### Films with (0001) faces: ionisation energy and minimum direct gap

For 12 films with (0001) faces, the ionisation energy and minimum direct gap were calculated with HSE06@PBE, using GPAW. The results are collected in the table that follows. Before these calculations, the structures were relaxed with a different method, PBE.

| crystal | crystal structure | film | ionisation energy (eV) | minimum direct gap (eV) |
|---|---|---|---|---|
| Rh2S3(0001) | – | 8 Å, Rh at the surface | 5.6 | 0.96 |
| SrZnCdP2(0001) | – | 15 Å, Zn at the surface | 5.4 | 1.16 |
| Si15As2N18(0001) | – | 7 Å, As at the surface | 5.9 | 2.01 |
| Si15Sb2N18(0001) | – | 7 Å, Sb at the surface | 5.7 | 2.36 |
| In2O3(0001) | R-3c | 12.3 Å | 7.4 | 2.59 |
| SnO2(0001) | P3_221 | 10.6 Å | 8.9 | 3.28 |
| ZnSnO3(0001) | R-3 | 9.5 Å | 8.3 | 3.58 |
| MgGeO3(0001) | R-3 | 4.6 Å | 6.4 | 4.90 |
| MgO(0001) | – | 11 Å, Mg at the surface | 6.9 | 4.93 |
| GeO2(0001) | P3_121 | 13.4 Å | 9.8 | 5.19 |
| SiO2(0001) | P3_121 | 9.2 Å | 9.8 | 5.46 |
| Al2O3(0001) | R-3c | 13.1 Å | 7.8 | 6.44 |

The minimum direct gap ranges from 0.96 eV for Rh2S3(0001) to 6.44 eV for Al2O3(0001). A larger minimum direct gap usually goes along with a higher ionisation energy, although the pattern is not strict. The trend fails for MgO(0001) against SnO2(0001): MgO(0001) leads in minimum direct gap (4.93 eV against 3.28 eV), but its ionisation energy is lower (6.9 eV against 8.9 eV).